The table gives calculated minimum direct gaps for 11 crystals of three elements. The calculations were done in SIESTA at the vdW-DF level. All crystal structures come from an earlier relaxation with rev-vdW-DF2. The mean atomic mass column is simply worked out from each formula.

```
crystal            mean atomic mass (u)  minimum direct gap (eV)
AlB2N3 (Cmcm)                     15.10                      3.1
AlB3N4 (Pmm2)                     14.43                      2.9
Mg3GeO4 (Cm)                      26.19                      2.6
GeSn3O4 (Cm)                      61.59                      1.8
Cr3WO12 (Pm)                      33.24                      1.3
Li4NCl (P-6m2)                    12.87                      1.3
Ge2SeS (Pmc2_1)                   64.07                      1.2
MnPS3 (C2/m)                      36.42                      1.2
Zn3GeO4 (R3m)                     41.60                      0.8
Sc2Ge2Te5 (P-3m1)                 97.02                      0.7
Ge3SnTe4 (Pm)                    105.88                      0.5
```

Looking at the minimum direct gap, the two ends are AlB2N3 (3.1 eV) and Ge3SnTe4 (0.5 eV). In general, the mean atomic mass goes down as the minimum direct gap goes up, although not in every case. This does not hold for Mg3GeO4 and Li4NCl, though: the minimum direct gap of Mg3GeO4 is larger (2.6 eV compared with 1.3 eV), yet its mean atomic mass is higher than that of Li4NCl (26.19 u compared with 12.87 u). Likewise, for GeSn3O4 and MnPS3 the minimum direct gap is larger for GeSn3O4 (1.8 eV against 1.2 eV), but the mean atomic mass does not go along with it: 61.59 u for GeSn3O4 is higher than 36.42 u for MnPS3.